**Crystals of three elements: density, mean nearest-neighbour distance and density of states near the Fermi level**

I calculated the density, mean nearest-neighbour distance and density of states near the Fermi level for 12 crystals of three elements with BLYP, using SIESTA, and put the results in the table below. The mean atomic mass doesn't come out of the calculations at all. It is fixed by the formula.

| crystal | density (g/cm³) | mean nearest-neighbour distance (Å) | mean atomic mass (u) | DOS within 0.2 eV of the Fermi level (states/eV per atom) |
|---|---|---|---|---|
| Zr2InAu2 (P4/mbm) | 10.49 | 2.8869 | 138 | 0.727 |
| Mg3ZnN (Pm-3m) | 3.13 | 2.3398 | 30 | 0.336 |
| TaMoN2 (P-6m2) | 11.53 | 2.2272 | 76 | 0.455 |
| Al3NiCu (P3m1) | 4.52 | 2.4669 | 41 | 0.203 |
| ZnCd3N (Pm-3m) | 6.85 | 2.5213 | 83 | 0.536 |
| SrNb2C2 (P2/m) | 5.35 | 2.2572 | 59 | 0.520 |
| ZnNi3N (Pm-3m) | 7.66 | 2.0636 | 51 | 0.711 |
| V3CrO6 (R3) | 4.84 | 1.9982 | 30 | 1.063 |
| ZrHfN2 (P4/mmm) | 9.97 | 2.3137 | 74 | 0.335 |
| LiFeP (P4/nmm) | 3.71 | 2.3779 | 31 | 0.514 |
| Sc3InB (Pm-3m) | 4.06 | 2.5666 | 52 | 0.966 |
| LiNiP (P4/nmm) | 3.72 | 2.3945 | 32 | 0.690 |

At the top end for density of states near the Fermi level is V3CrO6 with 1.063 states/eV per atom. At the bottom is Al3NiCu with 0.203 states/eV per atom. I don't see any clear relation between the density of states near the Fermi level and the density in this table.